Crystals that contain barium: computed minimum direct gap, bulk modulus, shear modulus and longitudinal speed of sound

Below are 9 crystals that contain barium with their minimum direct gap, bulk modulus, shear modulus and longitudinal speed of sound. The values were calculated with PBEsol, using VASP.

```
crystal                    minimum direct gap (eV)  bulk modulus (GPa)  shear modulus (GPa)  longitudinal speed of sound (km/s)
BaSrIN (R3m)                                  1.50               42.55                21.95                                 3.7
BaCu2O2 (I4_1/amd)                            1.29               76.87                21.89                                 4.2
BaZrO3 (cubic perovskite)                     3.35              163.40                98.26                                 6.8
BaSrSn (half-Heusler)                         0.24               24.13                11.90                                 3.1
Ba2CdSe2F2 (P-4m2)                            1.89               50.06                24.84                                 3.8
BaCdC2O6 (R-3m)                               2.75               73.39                22.19                                 4.8
BaAgTeF (P4/nmm)                              1.57               48.92                18.02                                 3.3
BaSrZr2O6 (Pmm2)                              3.46              155.20                84.15                                 6.8
Ba2TaBiO6 (Fm-3m)                             2.53              138.99                59.23                                 5.2
```

In most cases, the crystal with the higher shear modulus also has the larger minimum direct gap. BaSrIN and BaAgTeF go against this. The shear modulus of BaSrIN is higher (21.95 GPa against 18.02 GPa), but its minimum direct gap is smaller (1.50 eV against 1.57 eV). BaSrZr2O6 has the largest minimum direct gap in the table (3.46 eV). The smallest minimum direct gap belongs to BaSrSn (0.24 eV).